Computed surface energy, ionisation energy, band gap and electron affinity for films with (110) faces that contain oxygen

Here we have 8 films with (110) faces that contain oxygen, and for each one the table lists the surface energy, ionisation energy, band gap and electron affinity, all calculated with PBEsol in VASP.

```
crystal        crystal structure    film  surface energy (J/m²)  ionisation energy (eV)  band gap (eV)  electron affinity (eV)
Ba2YTaO6(110)              Fm-3m  11.9 Å                   1.38                    5.24          2.471                     2.8
MgVO3(110)                  Cmcm   9.3 Å                   1.20                    3.91          0.447                     3.5
TaNO(110)                   C2/m   3.7 Å                   0.89                    6.40          2.297                     4.1
WSiO4(110)                I4_1md   8.7 Å                   0.67                    4.77          0.335                     4.4
CdO(110)             zinc blende   3.6 Å                   0.73                    5.84          1.029                     4.8
In2O3(110)                  C2/m   6.4 Å                   0.90                    6.78          1.285                     5.5
GeSnO4(110)               I4_1md   9.2 Å                   1.05                    8.06          1.709                     6.3
PbO2(110)                 rutile   7.1 Å                   0.65                    7.64          0.411                     7.2
```

If we look down the electron affinity column, PbO2(110) has the largest electron affinity, 7.2 eV, while Ba2YTaO6(110) has the smallest electron affinity, 2.8 eV. Broadly, crystals with a higher ionisation energy also have a larger electron affinity, though not every pair follows this. Not every pair fits. With 5.24 eV, Ba2YTaO6(110) has a higher ionisation energy than MgVO3(110) (3.91 eV), and still its electron affinity of 2.8 eV is smaller than that of MgVO3(110), 3.5 eV.